Computed Fermi velocity, mean nearest-neighbour distance and density of states near the Fermi level for crystals that contain gold

Calculations with PBE+D3(BJ) in VASP were carried out for 13 crystals that contain gold. The resulting Fermi velocity, mean nearest-neighbour distance and density of states near the Fermi level are summarized in the table.

```
crystal,structure,mean Fermi velocity (×10⁵ m/s),mean nearest-neighbour distance (Å),DOS within 0.2 eV of the Fermi level (states/eV per atom)
Li2AuSn,F-43m,10.752,2.7761,0.245
Li2AuGe,F-43m,9.947,2.6497,0.251
AuBiSe2,P3m1,4.116,2.7137,0.255
AuBiS2,P3m1,4.916,2.5859,0.258
AlAuPBr,R3m,4.503,2.5464,0.277
AgAu3,P-3m1,12.698,2.8737,0.281
Ga3Au,Fm-3m,11.064,2.8435,0.324
AlAuPI,R3m,4.928,2.6252,0.352
TlAuS2,P3m1,3.028,2.5239,0.356
GaAuSe2,P3m1,2.629,2.6076,0.370
AlAuBrN,R3m,2.900,2.1267,0.456
LuAu,CsCl type,7.119,3.0239,0.482
AuSe,wurtzite,4.922,2.4880,0.704
```

A broad positive relation between Fermi velocity and mean nearest-neighbour distance is seen: the crystals with a higher Fermi velocity mostly show a larger mean nearest-neighbour distance. Counter to the trend, AuSe shows a mean nearest-neighbour distance of 2.4880 Å, which is smaller than the 2.6076 Å found for GaAuSe2, even though AuSe has the higher Fermi velocity (4.922 ×10⁵ m/s against 2.629 ×10⁵ m/s). The mean nearest-neighbour distance is largest for LuAu (3.0239 Å) and smallest for AlAuBrN (2.1267 Å).